Collected here are the density of states near the Fermi level, outward shift of the neighbours and maximum shift of a host atom of 7 point defects in crystals that contain sulfur. None of the values is taken from experiment, since each was obtained in a PBE+D3(BJ) calculation with the unnamed code.

```
crystal	crystal structure	defect	DOS within 0.4 eV of the Fermi level (states/eV per atom)	mean outward shift of neighbours (Å)	max. shift of a host atom (Å)
PtSnSe3S	P3m1	Pt-on-Se antisite (site 3 of 3), cell of 24 atoms	0.2	-0.16	0.227
Hf2Te2SeS	Cm	Se-on-Te antisite (site 2 of 2), cell of 36 atoms	0.2	-0.03	0.034
GeSeS	P-3m1	S vacancy, cell of 53 atoms	0.3	0.26	0.265
TaSnS4	P2/m	Ta-on-Sn antisite, cell of 24 atoms	0.3	-0.14	0.176
ZrTi2Se5S	P3m1	S vacancy, cell of 35 atoms	0.4	0.02	0.038
V2W2Te3S5	Cm	V vacancy (site 2 of 2), cell of 23 atoms	0.5	-0.08	0.263
VWS4	P-6m2	W vacancy, cell of 23 atoms	0.6	0.00	0.066
```

Comparing the maximum shift of a host atom with the density of states near the Fermi level, we find no consistent pattern in these data. Within the table, the S vacancy in GeSeS has the largest maximum shift of a host atom, at 0.265 Å, while the Se-on-Te antisite in Hf2Te2SeS has the smallest, at 0.034 Å.